Table of band gaps for crystals of space group P2_13

Below you'll find 9 crystals of space group P2_13 with their band gaps. These are calculated values. The method was HSE06@PBE, run in GPAW 26.7.0. The geometries come from an earlier relaxation with PBE. That is not the method behind the values here. Mean atomic mass needs no calculation here. The formula alone gives it.

| crystal | band gap (eV) | mean atomic mass (u) |
|---|---|---|
| RuGe | 0.369 | 87 |
| PtSiS | 1.914 | 85 |
| ZrTeO | 2.168 | 78 |
| HfSO | 4.109 | 76 |
| Na3BiSe3 | 2.531 | 74 |
| Na3SbSe3 | 2.668 | 61 |
| ZrSO | 3.774 | 46 |
| GaHO2 | 3.915 | 26 |
| SiO2 | 7.408 | 20 |

SiO2 comes out with the largest band gap, 7.408 eV. At the other end is RuGe, with 0.369 eV. Crystals with a higher mean atomic mass mostly have a smaller band gap. It is a tendency, not a strict rule. Compare HfSO with Na3SbSe3. HfSO has the higher mean atomic mass of the two, 76 u against 61 u. Its band gap is still larger, 4.109 eV against 2.668 eV.